Calculated shear modulus, density and volume per atom for crystals that contain silicon

For 17 crystals that contain silicon, shear modulus, density and volume per atom were calculated with PET-OMat-S in UPET. The table sums up what came out. Keep in mind that the mean atomic mass is taken from the formula rather than calculated.

```
crystal	shear modulus (GPa)	density (g/cm³)	volume per atom (Å³)	mean atomic mass (u)
WMoSi2Ge2 (Cm)	137.4	9.19	14.49	80
Si2Ge5C (P-42m)	53.5	4.56	19.63	54
Mo2SiGe3 (Amm2)	132.4	8.13	14.90	73
CsLaSi4 (Pmmm)	20.6	3.73	28.47	64
SiC (NiAs type)	137.5	3.92	8.48	20
V2SiGe (Pmc2_1)	78.4	6.04	13.92	51
SiGe (C2/m)	52.6	3.81	21.96	50
Ta2PtWSi3Ge (Pm)	50.4	12.03	15.48	112
TaMoSi3Ge (Amm2)	137.8	8.24	14.57	72
CoPt3Si4 (Cm)	76.5	10.90	14.40	95
Si2GeC (P-4m2)	51.8	3.81	15.35	35
NiPd3Ir4Si5Ge3 (Pm)	68.5	10.40	15.02	94
Mn2GaCo4Si (P4/nmm)	100.2	8.07	11.40	55
Ni5Pd3Si8 (Cm)	58.5	6.56	13.25	52
Si4GeSn3 (Fmm2)	34.5	4.30	26.13	68
Si7Sn3C2 (Cm)	24.4	4.27	18.70	48
ScNbSi4 (F222)	90.1	4.46	15.52	42
```

Sorting by shear modulus mostly sorts by volume per atom in reverse: crystals with a higher shear modulus generally show a smaller volume per atom. Mo2SiGe3 goes against this: its shear modulus is higher than that of Ni5Pd3Si8 (132.4 GPa against 58.5 GPa), yet its volume per atom is larger (14.90 Å³ against 13.25 Å³). The 3 crystals that contain molybdenum have a mean shear modulus of 135.9 GPa, against 64.1 GPa for the rest. TaMoSi3Ge comes out on top for shear modulus with 137.8 GPa, while CsLaSi4 sits at the bottom with 20.6 GPa.